C-axis Drude plasma energy, mean nearest-neighbour distance and basal-plane product of resistivity and mean free path of elemental crystals

The table lists 6 elemental crystals. For each, it gives the c-axis Drude plasma energy, mean nearest-neighbour distance and basal-plane product of resistivity and mean free path. All values were calculated with vdW-DF-C09 in SIESTA 5.4.2.

| crystal | c-axis Drude plasma energy (eV) | mean nearest-neighbour distance (Å) | basal-plane product of resistivity and mean free path (×10⁻¹⁶ Ω m²) |
|---|---|---|---|
| Li (hcp) | 6.61 | 3.0531 | 9.54 |
| Mg (hcp) | 8.17 | 3.1693 | 9.88 |
| Re (hcp) | 8.94 | 2.7351 | 6.82 |
| In (R-3m) | 9.93 | 3.3355 | 8.33 |
| In (I4/mmm) | 10.29 | 3.2214 | 7.49 |
| In (hcp) | 10.45 | 3.3125 | 8.15 |

In (hcp) has the highest c-axis Drude plasma energy in the table, at 10.45 eV. Li has the lowest, at 6.61 eV. The c-axis Drude plasma energy tends to follow the mean nearest-neighbour distance. Crystals whose mean nearest-neighbour distance is larger mostly have a c-axis Drude plasma energy that is higher. An exception is Li compared with Re. Its mean nearest-neighbour distance is larger: 3.0531 Å versus 2.7351 Å. Its c-axis Drude plasma energy is lower: 6.61 eV versus 8.94 eV. Group the crystals by whether they contain indium. The 3 that do average 10.22 eV in c-axis Drude plasma energy. The others average 7.91 eV.